This page gathers maximum zone-centre phonon frequency without LO shift, mean nearest-neighbour distance and Poisson's ratio for 17 crystals of two elements. None of these numbers are measured. They come from SevenNet-0 calculations run in SevenNet.

| crystal | structure | max. phonon at Γ, no LO shift (cm⁻¹) | mean nearest-neighbour distance (Å) | Poisson's ratio |
|---|---|---|---|---|
| InAg3 | Cu3Au type | 128.26 | 3.00 | 0.4291 |
| Cd4Ag5 | I4/mmm | 121.57 | 2.93 | 0.4150 |
| MgAg | CsCl type | 172.99 | 2.89 | 0.4056 |
| ZrZn3 | Cu3Au type | 189.90 | 2.88 | 0.3398 |
| Al5Ag2 | R-3m | 290.35 | 2.81 | 0.3861 |
| Ta3Mo2 | R-3m | 160.59 | 2.77 | 0.4287 |
| NbMo2 | Fmmm | 197.90 | 2.71 | 0.4312 |
| CdSe | wurtzite | 167.11 | 2.69 | 0.3728 |
| FePd | NiAs type | 235.65 | 2.66 | 0.3373 |
| Si5Sn7 | Cm | 414.35 | 2.55 | 0.3739 |
| MnNi3 | Cu3Au type | 272.00 | 2.52 | 0.3524 |
| Co3Cu | R-3m | 211.12 | 2.49 | 0.3910 |
| Co3Ru | Cmc2_1 | 249.56 | 2.48 | 0.3880 |
| Co5Ir | C2/m | 252.40 | 2.47 | 0.3656 |
| MgS | wurtzite | 308.86 | 2.46 | 0.3226 |
| NbC | rock salt | 382.60 | 2.25 | 0.3008 |
| Co4B3 | C2/c | 711.60 | 1.99 | 0.3380 |

On the whole, a higher Poisson's ratio goes with a lower maximum zone-centre phonon frequency without LO shift in this table. Expect some exceptions. Not every pair follows this. For Si5Sn7 the Poisson's ratio is 0.3739 and the maximum zone-centre phonon frequency without LO shift is 414.35 cm⁻¹. For FePd they are 0.3373 and 235.65 cm⁻¹. So the higher Poisson's ratio here comes with the higher maximum zone-centre phonon frequency without LO shift. The Poisson's ratio of ZrZn3 (0.3398) is very close to that of Co4B3 (0.3380). Their maximum zone-centre phonon frequency without LO shift, 189.90 cm⁻¹ and 711.60 cm⁻¹, is clearly different. Taking only the 4 crystals that contain silver, the mean Poisson's ratio comes to 0.4089. The rest of the table gives 0.3648.